Using Quantum ESPRESSO with PBE+D3(BJ), we calculated the ionisation energy, electron affinity and band gap of 10 sheets that contain lithium. Here are the numbers.

```
crystal	form	ionisation energy (eV)	electron affinity (eV)	band gap (eV)
LiClO4	single layer	7.939	2.05	5.89
LiPH2O2	single layer	6.303	0.91	5.39
Li4I2O	2 layers	5.987	1.44	4.54
Li2TeO3	single layer	5.444	1.53	3.92
LiGaCl4	3 layers	7.773	4.52	3.25
LiBrO4	single layer	8.260	5.06	3.20
LiBiCl4	3 layers	7.449	4.59	2.86
LiIO4	5 layers	8.591	6.79	1.81
LiInI2Br2	2 layers	6.655	5.09	1.56
LiAuI4	single layer	6.051	5.21	0.84
```

Looking at the band gap, LiClO4 comes out on top with 5.89 eV, and LiAuI4 comes last with 0.84 eV. As a rule of thumb for this table, the larger the electron affinity, the smaller the band gap, although the trend is not strict.

The trend does not hold for LiClO4 and Li4I2O. The electron affinity is 2.05 eV for LiClO4 and 1.44 eV for Li4I2O, while the band gap is 5.89 eV for LiClO4, which is larger than the 4.54 eV of Li4I2O. The 6 crystals that contain oxygen have a mean band gap of 4.12 eV, compared with 2.13 eV for the others.